The table below lists change in volume per atom, distance to the site's neighbours and maximum gap near the Fermi level for 16 point defects in crystals that contain titanium, all calculated with PBEsol in Quantum ESPRESSO 7.5.

| crystal | crystal structure | defect | change in volume (%) | mean distance to neighbours (Å) | max. gap near the Fermi level (eV) |
|---|---|---|---|---|---|
| KTiCuN2 | P-4m2 | 16.7% Sr | −1.39 | 2.758 | 0.940 |
| SrTiO3 | I4/mcm | 4.17% Br | 4.52 | 2.384 | 2.016 |
| TiNiSi | half-Heusler | 12.5% Co | 0.15 | 2.371 | 0.800 |
| ZrHf2TiO8 | P-42m | Ta-doped, cell of 24 atoms | −0.65 | 2.154 | 3.383 |
| BaSrTi2O6 | I4mm | F-doped, cell of 40 atoms | −0.04 | 2.137 | 1.889 |
| HfTi3O8 | P2 | 6.25% F | 1.21 | 2.136 | 2.836 |
| Li4ZrTiO6 | C2 | 25% Mg | 1.58 | 2.094 | 3.365 |
| Sr2ZrTiO6 | I4/m | 4.17% N | 0.54 | 2.039 | 2.093 |
| Ti2Si3C5 | Cm | B-doped, cell of 30 atoms | 1.19 | 2.029 | 0.412 |
| BaTiO3 | R3m | 8.33% N | 0.73 | 2.004 | 1.268 |
| PbTiO3 | P4mm | Sb-doped, +2% biaxial strain in the (001) plane, cell of 40 atoms | −0.27 | 1.999 | 2.037 |
| BaCaTi2O6 | Amm2 | F-doped, cell of 30 atoms | −0.75 | 1.997 | 1.977 |
| SrCaTi2O6 | I-42m | Sb-doped, cell of 40 atoms | 1.46 | 1.973 | 2.535 |
| ZrHfTi2O8 | Pm | Nb-doped, cell of 24 atoms | 1.72 | 1.946 | 3.346 |
| TiSi5C6 | P3m1 | 16.7% N | −1.37 | 1.923 | 0.584 |
| Na2TiMoO6 | R3 | Al-doped, cell of 40 atoms | −1.90 | 1.900 | 1.701 |

The distance to the site's neighbours runs from 1.900 Å for Al-doped Na2TiMoO6 up to 2.758 Å for KTiCuN2 with 16.7% Sr. The distance to the site's neighbours and the change in volume per atom appear to vary independently across this table. The 12 crystals that contain oxygen have a mean distance to the site's neighbours of 2.064 Å, and the others one of 2.270 Å. SrTiO3 with 4.17% Br and TiNiSi with 12.5% Co have nearly the same distance to the site's neighbours (2.384 Å and 2.371 Å), but clearly different changes in volume per atom: 4.52 % against 0.15 %.